**Sheets that contain tellurium: electron affinity, ionisation energy and minimum direct gap**

This table gives 11 sheets that contain tellurium with their electron affinity, ionisation energy and minimum direct gap, calculated in VASP 6.6.1 with r2SCAN+rVV10. Relaxation of the structures was done earlier, with rev-vdW-DF2.

| crystal | form | electron affinity (eV) | ionisation energy (eV) | minimum direct gap (eV) |
|---|---|---|---|---|
| Sn2TeSe | 2 layers | 3.542 | 4.369 | 0.83 |
| Sn2BiSb3Te8 | 2 layers | 4.278 | 4.779 | 0.50 |
| WTe2 | 3 layers | 3.737 | 4.784 | 1.14 |
| WMoTe4 | 2 layers | 3.825 | 4.900 | 1.11 |
| WTeSe | single layer | 3.699 | 4.997 | 1.31 |
| SnSb2Te4 | single layer | 4.201 | 5.013 | 0.84 |
| MoTe2 | parallel, Te over Te | 3.859 | 5.024 | 1.20 |
| GeSnBi4Te8 | 2 layers | 4.303 | 5.056 | 0.75 |
| FePTe3 | single layer | 4.764 | 5.128 | 0.51 |
| PbSb2Te4 | single layer | 4.255 | 5.261 | 1.19 |
| PbBi2Te4 | single layer | 4.322 | 5.642 | 1.51 |

Crystals with a larger electron affinity mostly have a higher ionisation energy, with some exceptions. Sn2BiSb3Te8 and WTeSe go against this: Sn2BiSb3Te8 has the larger electron affinity (4.278 eV against 3.699 eV) but the lower ionisation energy (4.779 eV against 4.997 eV). Ionisation energy spans from 4.369 eV for Sn2TeSe to 5.642 eV for PbBi2Te4.